Each row is one of 8 sheets that contain vanadium. The columns hold the net spin moment per atom and density of states near the Fermi level. We calculated them in VASP with r2SCAN+rVV10. We did not relax the structures with the same method. That step was done with PBE+D3(BJ).

| crystal | form | net moment per atom (μB) | DOS within 0.2 eV of the Fermi level (states/eV per atom) |
|---|---|---|---|
| VTe2 | 3 layers | 0.441 | 0.58 |
| V2CO2 | 3 layers | 0.356 | 0.50 |
| VPBr | 2 layers | 0.231 | 0.52 |
| HfVSe4 | single layer | 0.196 | 0.29 |
| VSnSe4 | 2 layers | 0.179 | 0.46 |
| VSnSeS3 | single layer | 0.170 | 0.42 |
| HfVS4 | single layer | 0.167 | 0.33 |
| VSn2S6 | single layer | 0.111 | 0.11 |

- VTe2 has the largest net spin moment per atom in the table, at 0.441 μB. VSn2S6 has the smallest net spin moment per atom, at 0.111 μB.
- Crystals with a larger net spin moment per atom tend to have a higher density of states near the Fermi level as well.
- Compare HfVSe4 with VSnSeS3. The net spin moment per atom is 0.196 μB for HfVSe4 and 0.170 μB for VSnSeS3. By the tendency, you would expect the opposite of what we find: the density of states near the Fermi level of HfVSe4 is lower, 0.29 states/eV per atom against 0.42 states/eV per atom.
- Among the crystals that contain sulfur, 3 in all, the mean net spin moment per atom is 0.149 μB. Among the others it is 0.281 μB.